Below are the work function and density of states near the Fermi level of 7 films with (001) faces. The calculations used PBEsol as implemented in CP2K 2026.2. These calculations start from structures relaxed with LDA.

| crystal | crystal structure | film | work function (eV) | DOS within 0.2 eV of the Fermi level (states/eV per atom) |
|---|---|---|---|---|
| AlRu(001) | P2_13 | 4.8 Å | 4.44 | 1.26 |
| NiCu(001) | – | 8 Å, Cu at the surface | 4.80 | 1.26 |
| Ni2CuAg(001) | – | 8 Å, Ag at the surface | 4.46 | 1.02 |
| TiSi(001) | Pnma | 7.4 Å | 4.24 | 0.99 |
| HfSi(001) | Pnma | 5.2 Å | 4.37 | 0.87 |
| TiSi2(001) | Fddd | 8.4 Å | 3.89 | 0.70 |
| YTiO3(001) | Pnma | 7.8 Å | 3.00 | 0.59 |

The work function hardly separates AlRu(001) (4.44 eV) from HfSi(001) (4.37 eV). Their densities of states near the Fermi level, 1.26 states/eV per atom and 0.87 states/eV per atom, are clearly apart. Crystals with a larger work function mostly have a higher density of states near the Fermi level as well. The tendency does not hold for Ni2CuAg(001) and AlRu(001). Although Ni2CuAg(001) has a larger work function (4.46 eV against 4.44 eV), its density of states near the Fermi level of 1.02 states/eV per atom is lower than the 1.26 states/eV per atom of AlRu(001).